### Longitudinal speed of sound and elastic constant C33 of crystals that contain carbon

I calculated the longitudinal speed of sound and elastic constant C33 of 10 crystals that contain carbon with PET-OMat-S+D3(BJ) in UPET 0.3.1, and the table below lists the results.

```
crystal   structure  longitudinal speed of sound (km/s)  C33 (GPa)
Si5CN8          I-4                              12.026      439.3
Na2PdC2       P-3m1                               4.755      343.6
Hf2CN4        P-3m1                               5.149      338.3
VInC2        P6_3mc                               5.939      242.3
TaGaC2       P6_3mc                               5.197      241.6
CO2        P4_12_12                              10.137      236.1
TaInC2       P6_3mc                               4.901      219.9
NbInC2       P6_3mc                               5.595      212.1
Al4SeC2S        I-4                               7.905      161.3
Ga4SeC2S        I-4                               5.977      158.6
```

There is no clear tendency linking the elastic constant C33 to the longitudinal speed of sound among these crystals.